The formation energy, mean nearest-neighbour distance and density of 10 crystals that contain tantalum were determined by PBEsol calculations in GPAW and are presented below. The mean atomic mass is not a computed quantity but follows directly from the chemical formula.

```
crystal	formation energy (eV/atom)	mean atomic mass (u)	mean nearest-neighbour distance (Å)	density (g/cm³)
TaSbO5 (Cmcm)	-1.89	54.67	1.888	4.992
Ta2NbPO2 (Pm)	-1.27	86.30	2.187	10.798
Ta4WC5 (C2/m)	-0.51	96.77	2.196	14.859
TaC (rock salt)	-0.67	96.48	2.222	14.611
TaReMoP3 (Amm2)	-0.66	92.67	2.450	10.630
LiTaSe3 (R3c)	-0.77	84.96	2.489	6.588
TaNb3P4 (Cm)	-1.10	72.95	2.517	7.791
Ta2MoSi6 (C222)	-0.56	69.60	2.550	8.246
TaAgW3 (Cm)	0.29	168.07	2.702	17.244
TaNbAl6 (C2/m)	-0.37	54.47	2.706	5.776
```

- Of all entries, TaAgW3 shows the highest formation energy, 0.29 eV/atom, whereas the formation energy of TaSbO5, -1.89 eV/atom, is the lowest.
- In general, the mean nearest-neighbour distance is larger where the formation energy is higher, although the relation is not strict.
- This tendency is not without exceptions. Although Ta4WC5 has the higher formation energy (-0.51 eV/atom against -1.10 eV/atom for TaNb3P4), its mean nearest-neighbour distance of 2.196 Å is smaller than that of TaNb3P4, 2.517 Å.